### A table of computed densities for crystals that contain tantalum

This table gives computed densities for 7 crystals that contain tantalum. The calculations used LDA as implemented in GPAW. The mean atomic mass is not a computed result. It follows directly from the chemical formula.

```
crystal,structure,mean atomic mass (u),density (g/cm³)
TaF3,ReO3 type,59.49,6.1
TaS2,CdI2 type,81.69,7.6
TaS2,P6_3/mmc,81.69,7.7
TaN,NiAs type,97.48,15.6
TaSe2,P6_3/mmc,112.96,9.3
Ta2S,P4/mmm,131.32,11.9
TaRu,CsCl type,141.01,15.5
```

We observe a positive trend between the density and the mean atomic mass. Exceptions may occur. Compare TaN with Ta2S. The density is higher for TaN (15.6 g/cm³ against 11.9 g/cm³). The mean atomic mass is lower for TaN (97.48 u against 131.32 u).

Of Ta2S and TaN, Ta2S has the heavier atoms, yet it is the less dense of the two. Its atoms take up more room, with a volume per atom of 18.37 Å³ against 10.35 Å³. Density is the mean atomic mass divided by the volume per atom. The larger volume per atom of Ta2S therefore accounts for the difference. TaN has the highest density in the table, at 15.6 g/cm³. TaF3 has the lowest, at 6.1 g/cm³. The density barely separates TaN (15.6 g/cm³) from TaRu (15.5 g/cm³). The mean atomic mass does, with 97.48 u against 141.01 u. Volumes from LDA are usually slightly smaller than measured ones. The densities are correspondingly slightly high.